Using PBEsol as implemented in SIESTA, we obtain the density of states near the Fermi level, formation energy, Fermi velocity and volume per atom of 10 crystals of space group P4/mmm, shown in the table.

| crystal | DOS within 0.2 eV of the Fermi level (states/eV per atom) | formation energy (eV/atom) | mean Fermi velocity (×10⁵ m/s) | volume per atom (Å³) |
|---|---|---|---|---|
| YHfN2 | 0.21 | −2.1255 | 9.45 | 12.684 |
| CaCuSe2 | 0.39 | −0.8993 | 5.75 | 22.610 |
| LaMnAu2 | 0.63 | −0.3209 | 4.57 | 20.107 |
| HgPbTeS | 0.33 | −0.3682 | 6.05 | 26.478 |
| TaSF2 | 0.44 | −2.1011 | 5.32 | 19.043 |
| Al3Ru | 0.30 | −0.3227 | 7.14 | 14.112 |
| Zn2AuRe | 0.57 | 0.0473 | 4.55 | 14.443 |
| TiAlPt2 | 0.73 | −0.9806 | 3.61 | 14.631 |
| InAu | 0.26 | −0.1246 | 13.40 | 20.108 |
| TaNbC2 | 0.33 | −0.7047 | 8.74 | 11.014 |

Of all crystals listed, TiAlPt2 shows the highest density of states near the Fermi level, at 0.73 states/eV per atom, while YHfN2 shows the lowest, at 0.21 states/eV per atom. A higher Fermi velocity largely goes together with a lower density of states near the Fermi level, though not for every pair of crystals. The tendency does not hold for LaMnAu2 and Zn2AuRe. With a Fermi velocity of 4.57 ×10⁵ m/s, LaMnAu2 exceeds Zn2AuRe (4.55 ×10⁵ m/s) in this respect, but its density of states near the Fermi level of 0.63 states/eV per atom is higher than that of Zn2AuRe, which is 0.57 states/eV per atom.